**Calculated density of states near the Fermi level, Fermi velocity and volume per atom of crystals of two elements**

This table holds calculated density of states near the Fermi level, Fermi velocity and volume per atom for 9 crystals of two elements. The method was PBE+D4, and the program was CP2K.

```
crystal  structure  DOS within 0.2 eV of the Fermi level (states/eV per atom)  mean Fermi velocity (×10⁵ m/s)  volume per atom (Å³)
LiAl         Fd-3m                                                       0.17                             5.5                 15.56
GaS       P6_3/mmc                                                       0.37                             6.7                 21.25
NaTl         Fd-3m                                                       0.39                             6.9                 27.46
GaP      NiAs type                                                       0.36                             7.6                 16.72
GaSe     NiAs type                                                       0.28                             8.7                 20.59
Li2Zn          R3m                                                       0.38                             8.8                 16.15
MgAl3         Cmmm                                                       0.36                            10.3                 17.32
ZnCu          R-3m                                                       0.27                            11.5                 12.65
ZnAg          R-3m                                                       0.27                            12.7                 15.72
```

The volume per atom spans from 12.65 Å³ for ZnCu to 27.46 Å³ for NaTl. In most cases, where the density of states near the Fermi level is higher, the volume per atom is larger. Li2Zn goes against this. Its density of states near the Fermi level is higher than that of GaSe (0.38 states/eV per atom against 0.28 states/eV per atom). Yet its volume per atom is smaller (16.15 Å³ against 20.59 Å³).